**Results for crystals that contain silicon: effective hole mass, effective electron mass and band gap**

Calculations with RPBE in ABINIT 10.8.3 provided the effective hole mass, effective electron mass and band gap of 6 crystals that contain silicon, which are listed in the table below. All calculations start from structures relaxed beforehand with PBEsol. The column with the mean atomic mass is derived from the formula and not from any calculation.

```json
[
  {"crystal": "YScSi2O7", "structure": "C2", "hole mass (mₑ)": 2.53, "electron mass (mₑ)": 2.18, "band gap (eV)": 4.9, "mean atomic mass (u)": 27},
  {"crystal": "Si3N4", "structure": "P6_3/m", "hole mass (mₑ)": 1.05, "electron mass (mₑ)": 0.51, "band gap (eV)": 4.4, "mean atomic mass (u)": 20},
  {"crystal": "MgZnSi2N4", "structure": "Pc", "hole mass (mₑ)": 1.17, "electron mass (mₑ)": 0.34, "band gap (eV)": 3.6, "mean atomic mass (u)": 25},
  {"crystal": "SiC", "structure": "P3m1", "hole mass (mₑ)": 0.57, "electron mass (mₑ)": 0.36, "band gap (eV)": 1.8, "mean atomic mass (u)": 20},
  {"crystal": "SiSnC2", "structure": "P3m1", "hole mass (mₑ)": 0.48, "electron mass (mₑ)": 0.41, "band gap (eV)": 0.9, "mean atomic mass (u)": 43},
  {"crystal": "Si4Ge", "structure": "R3m", "hole mass (mₑ)": 0.19, "electron mass (mₑ)": 0.28, "band gap (eV)": 0.6, "mean atomic mass (u)": 37}
]
```

A crystal with a larger effective hole mass usually also has a larger band gap, with some exceptions. MgZnSi2N4 and Si3N4 run against this tendency. MgZnSi2N4 has the larger effective hole mass of the two (1.17 mₑ and 1.05 mₑ), while its band gap is smaller (3.6 eV and 4.4 eV). The largest effective hole mass in the table belongs to YScSi2O7 (2.53 mₑ), the smallest to Si4Ge (0.19 mₑ). The band gaps from RPBE usually underestimate the measured ones.